Calculations with revPBE+D3(BJ) in VASP give the band gaps for the 9 crystals of space group P3m1 in the table below. The atomic positions and cell shapes come from an earlier relaxation with PBE+D3(BJ). The mean atomic mass is fixed by the composition, so it is given here without any calculation.

| crystal | mean atomic mass (u) | band gap (eV) |
|---|---|---|
| GaIn3Se2S2 | 79.5 | 0.6 |
| Al3GaIn4Se6S2 | 71.7 | 1.0 |
| Al2In2Se3S | 69.1 | 1.1 |
| Ga2TeSe | 86.5 | 0.2 |
| GaIn3S4 | 67.8 | 0.9 |
| GaIn3Se4 | 91.3 | 0.4 |
| AlGaIn2Se3S | 74.4 | 0.9 |
| AlGa3In4Se6S2 | 77.1 | 0.6 |
| GaIn3Te4 | 115.6 | 0.2 |

On the whole, the band gap is smaller where the mean atomic mass is higher, although this is a tendency and not a strict rule. One exception: Al3GaIn4Se6S2 has a higher mean atomic mass than GaIn3S4 (71.7 u against 67.8 u), while its band gap is larger (1.0 eV against 0.9 eV).

Averaged over the 6 crystals that contain sulfur, the band gap is 0.8 eV, compared with 0.3 eV for the remaining crystals. Along GaIn3S4 0.9 eV, GaIn3Se4 0.4 eV, GaIn3Te4 0.2 eV, where a single element moves down its group, the band gap decreases steadily. Keep in mind that such calculations cannot show whether every one of these crystals can be made, and some are known only on paper.